Below are the maximum shift of a host atom, defect formation energy and outward shift of the neighbours for 6 point defects in crystals that contain strontium. All values were calculated with PBEsol using SIESTA.

```
crystal   crystal structure                                     defect  max. shift of a host atom (Å)  defect formation energy (eV)  mean outward shift of neighbours (Å)
SrC2                 I4/mmm                C vacancy, cell of 23 atoms                            0.3                           2.8                                -0.339
SrGa2Se4               Cccm               Ga vacancy, cell of 27 atoms                            0.9                           3.8                                -0.183
SrCuSb             P6_3/mmc        Cu-on-Sb antisite, cell of 24 atoms                            0.1                           3.0                                -0.124
SrSe2                I4/mcm               Sr vacancy, cell of 23 atoms                            0.2                           1.1                                -0.011
Sr3CaHF7               Amm2  F vacancy (site 4 of 5), cell of 23 atoms                            0.1                           6.8                                 0.005
Sr3AlO                Pm-3m               Al vacancy, cell of 39 atoms                            0.1                           1.5                                 0.074
```

Looking at the outward shift of the neighbours column, the largest value belongs to the Al vacancy in Sr3AlO (0.074 Å) and the smallest to the C vacancy in SrC2 (-0.339 Å). A larger maximum shift of a host atom mostly goes with a smaller outward shift of the neighbours in this table. The Ga vacancy in SrGa2Se4 goes against this tendency. Its maximum shift of a host atom is larger than that of the C vacancy in SrC2 (0.9 Å against 0.3 Å), yet its outward shift of the neighbours, -0.183 Å, is larger than the -0.339 Å of the C vacancy in SrC2. All defects here are neutral. Their energies refer to atoms exchanged with the pure elements.